Here we look at 10 films with (110) faces. Their surface energy, density of states near the Fermi level, mean nearest-neighbour distance and band gap were calculated with r2SCAN, using VASP, and are given in the table.

| crystal | crystal structure | film | surface energy (J/m²) | DOS within 0.2 eV of the Fermi level (states/eV per atom) | mean nearest-neighbour distance (Å) | band gap (eV) |
|---|---|---|---|---|---|---|
| RuMoSi(110) | half-Heusler | 8.1 Å | 2.6 | 0.62 | 2.422 | 0.0 |
| HfTiCN(110) | P4/mmm | 8.8 Å | 1.6 | 0.22 | 2.135 | 0.0 |
| NiRu(110) | P4/mmm | 7.3 Å | 2.8 | 1.59 | 2.484 | 0.0 |
| NiRu2Si2Ge(110) | P4/mmm | 4.2 Å | 1.3 | 0.47 | 2.429 | 0.0 |
| NiW(110) | P4/mmm | 9.3 Å | 3.0 | 0.85 | 2.553 | 0.0 |
| MgTaN2(110) | P4/mmm | 6.5 Å | 1.4 | 0.14 | 2.107 | 0.0 |
| TiAlCoCu(110) | Pmm2 | 6.5 Å | 1.6 | 0.84 | 2.397 | 0.0 |
| ZnNi(110) | P4/mmm | 5.7 Å | 1.8 | 0.49 | 2.440 | 0.0 |
| TiTaRu2(110) | P4/mmm | 8.7 Å | 2.4 | 0.61 | 2.618 | 0.0 |
| FeSi2(110) | fluorite | 7.6 Å | 1.6 | 0.67 | 2.310 | 0.0 |

The surface energy ranges from 1.3 J/m² for NiRu2Si2Ge(110) up to 3.0 J/m² for NiW(110). Most of the time, the crystals whose density of states near the Fermi level is higher are also the ones whose surface energy is higher. This does not hold for TiAlCoCu(110) and TiTaRu2(110), though: the density of states near the Fermi level of TiAlCoCu(110) is higher (0.84 states/eV per atom compared with 0.61 states/eV per atom), yet its surface energy is lower than that of TiTaRu2(110) (1.6 J/m² compared with 2.4 J/m²). NiW(110) (0.85 states/eV per atom) and TiAlCoCu(110) (0.84 states/eV per atom) hardly differ in density of states near the Fermi level. Their surface energies, however, are 3.0 J/m² and 1.6 J/m².